Quantum ESPRESSO calculations with PBEsol gave the maximum atomic spin moment, work function and surface energy of the 9 films that contain chromium set out in the table.

```
crystal	crystal structure	film	max. spin moment of an atom (μB)	work function (eV)	surface energy (J/m²)
CrAu3(111)	Cu3Au type	9.3 Å	3.76	5.05	1.1
CrSn2(0001)	P6_422	9.9 Å	3.37	4.17	0.6
CrSb(11-20)	NiAs type	7.9 Å	3.16	4.54	1.3
CrFeTe2(10-10)	P-3m1	10.4 Å	2.99	4.61	0.8
CrCuS2(11-20)	R3m	3.5 Å	2.53	4.84	0.6
CrFe4(100)	C2/m	17.2 Å	2.47	4.22	3.0
CrAl2FeGe2(001)	P-4m2	5.7 Å	2.03	4.47	1.5
Ti2CrN3(001)	Immm	8.8 Å	1.81	3.42	2.8
ZrCrCN(11-20)	P3m1	9.1 Å	1.17	3.02	1.3
```

Of the crystals listed, CrAu3(111) has the largest maximum atomic spin moment, at 3.76 μB, whilst ZrCrCN(11-20) has the smallest, at 1.17 μB. There is a general tendency in the table for a larger work function to go with a larger maximum atomic spin moment, although it does not hold for every pair. Compare CrCuS2(11-20) and CrSn2(0001). Although CrCuS2(11-20) has the larger work function (4.84 eV, with 4.17 eV for CrSn2(0001)), its maximum atomic spin moment is smaller, at 2.53 μB against 3.37 μB. Nearly matching work function values, 4.54 eV for CrSb(11-20) and 4.47 eV for CrAl2FeGe2(001), sit alongside a clear difference in maximum atomic spin moment, 3.16 μB against 2.03 μB.